For 11 crystals of space group R3m that contain phosphorus the volumes per atom were computed with PBE+D3(BJ), using SIESTA 5.4.2, and the results are listed below. The mean atomic mass is listed for reference. It is fixed by the formula rather than computed.

| crystal | volume per atom (Å³) | mean atomic mass (u) |
|---|---|---|
| Al2PN | 15.03 | 25 |
| Ga2AsP | 21.95 | 61 |
| Ga5As4P | 22.73 | 68 |
| GaInP2 | 23.30 | 62 |
| GaIn3P4 | 24.68 | 67 |
| GaInAsP | 24.73 | 73 |
| GaIn3As2P2 | 26.15 | 78 |
| In2AsP | 27.49 | 84 |
| In5As4P | 28.26 | 90 |
| GaIn4Sb3P2 | 30.20 | 96 |
| LuTlPI | 30.20 | 134 |

Averaged over the 7 entries that contain indium, the volume per atom is 26.40 Å³, compared with 22.48 Å³ for the remaining ones. The volume per atom and the mean atomic mass broadly move together here. A larger volume per atom usually means a higher mean atomic mass, though not in every case. GaInP2 and Ga5As4P are a case where the trend breaks. Although GaInP2 has the larger volume per atom, at 23.30 Å³ versus 22.73 Å³, its mean atomic mass is lower, at 62 u versus 68 u.